Calculated density of states near the Fermi level, mean nearest-neighbour distance and work function of films with (11-20) faces

Listed here are 15 films with (11-20) faces with their density of states near the Fermi level, mean nearest-neighbour distance and work function. I obtained every value from PBEsol calculations run in GPAW.

\begin{tabular}{lrrrrr}
\hline
crystal & crystal structure & film & DOS within 0.2 eV of the Fermi level (states/eV per atom) & mean nearest-neighbour distance (Å) & work function (eV) \\
\hline
CoCu(11-20) & R-3m & 4.9 Å & 1.00 & 2.37 & 4.534 \\
NiAs(11-20) & – & 7 Å, Ni at the surface & 0.61 & 2.33 & 4.987 \\
V2C(11-20) & CdI2 type & 7.2 Å & 0.66 & 1.98 & 3.793 \\
GePb3C2(11-20) & P3m1 & 5.9 Å & 0.23 & 2.18 & 3.648 \\
NiIrSi4(11-20) & R-3m & 3.9 Å & 0.44 & 2.30 & 4.777 \\
TiCu(11-20) & WC type & 7.9 Å & 1.18 & 2.45 & 3.261 \\
MoC(11-20) & – & 7 Å, C at the surface & 0.46 & 2.10 & 4.302 \\
TiTaSi2(11-20) & P-6m2 & 8.7 Å & 0.67 & 2.56 & 3.579 \\
MgGeSb2(11-20) & P3m1 & 6.6 Å & 0.74 & 2.65 & 4.872 \\
HfWC(11-20) & P3m1 & 4.6 Å & 0.58 & 2.09 & 3.580 \\
Co2AsI(11-20) & P-6m2 & 10.8 Å & 1.04 & 2.39 & 4.568 \\
Co2NiSiGe(11-20) & P3m1 & 7.6 Å & 1.01 & 2.31 & 4.902 \\
Nb2CN(11-20) & P3m1 & 9.8 Å & 0.57 & 2.00 & 3.881 \\
SiGePbC(11-20) & P3m1 & 5.7 Å & 0.39 & 2.07 & 4.848 \\
YSc(11-20) & WC type & 10.3 Å & 2.01 & 3.23 & 3.049 \\
\hline
\end{tabular}

I find the largest value of density of states near the Fermi level for YSc(11-20), 2.01 states/eV per atom, and the smallest for GePb3C2(11-20), 0.23 states/eV per atom. I see a general tendency for mean nearest-neighbour distance and density of states near the Fermi level to increase together. GePb3C2(11-20) and V2C(11-20) go against this: GePb3C2(11-20) has the larger mean nearest-neighbour distance of the two (2.18 Å against 1.98 Å), yet its density of states near the Fermi level is lower (0.23 states/eV per atom against 0.66 states/eV per atom). Among the 6 entries that contain carbon, the density of states near the Fermi level averages 0.48 states/eV per atom. The remaining crystals average 0.97 states/eV per atom.